Crystals of space group Amm2: calculated mean nearest-neighbour distances

Listed below are the calculated mean nearest-neighbour distances of 11 crystals of space group Amm2. The calculations were done with SevenNet-l3i5 in SevenNet 0.13.0. The mean atomic mass is given for reference. It depends only on the formula and was not computed.

```
crystal     mean atomic mass (u)  mean nearest-neighbour distance (Å)
ZrGe3O8                    36.43                                1.879
IrMoO5                     52.60                                1.895
Ba2SrTi3O9                 43.32                                2.065
NaLaSn2O6                  49.53                                2.189
Ba2CaZr3O9                 48.83                                2.205
TiPdSi4                    44.44                                2.503
Fe4Ge7Sn                   70.88                                2.506
Ge7Sn                      78.39                                2.515
BaTiS3                     56.28                                2.580
In4Sb3As                  112.44                                2.783
TiTaAl2                    70.70                                2.834
```

The mean nearest-neighbour distance ranges from 1.879 Å for ZrGe3O8 to 2.834 Å for TiTaAl2. Looking down the table, one sees that the mean nearest-neighbour distance mostly follows the mean atomic mass: crystals with a higher mean atomic mass usually have a larger mean nearest-neighbour distance. IrMoO5 is an exception to this trend: its mean atomic mass is higher than that of TiPdSi4 (52.60 u against 44.44 u), yet its mean nearest-neighbour distance is smaller (1.895 Å against 2.503 Å). Fe4Ge7Sn and BaTiS3 are likewise an exception, since Fe4Ge7Sn has the higher mean atomic mass, 70.88 u compared with 56.28 u, but a mean nearest-neighbour distance that is smaller: 2.506 Å compared with 2.580 Å.